We calculated the effective electron mass, formation energy and effective hole mass of 11 crystals of space group Cc. The method was PBEsol. The calculations ran in VASP 6.6.1. The mean atomic mass was not calculated. It is taken from the formula.

```
crystal	mean atomic mass (u)	electron mass (mₑ)	formation energy (eV/atom)	hole mass (mₑ)
Si5GeN8	23.2	0.499	-1.09	1.41
Si3Ge3N8	29.6	0.382	-0.72	1.42
Al2S3	30.0	0.496	-1.06	1.38
MgZn2O3	33.8	0.231	-1.89	0.73
YAlGaN3	37.9	0.626	-1.23	1.26
Ga2S3	47.1	0.233	-0.69	0.68
GaAuO3	62.9	1.667	-0.91	1.34
CdAgAsS3	65.2	0.412	-0.28	0.88
Cd4SnS6	69.2	0.159	-0.50	0.50
Ga2Te2Se	94.7	0.223	-0.36	0.31
Zn2Cd2SnTe5	111.2	0.251	-0.28	0.57
```

As a rule, a higher formation energy goes with a higher mean atomic mass in this table. Compare Si3Ge3N8 with YAlGaN3. Si3Ge3N8 has a formation energy of -0.72 eV/atom, YAlGaN3 one of -1.23 eV/atom. Still, Si3Ge3N8 has a lower mean atomic mass, with 29.6 u against 37.9 u.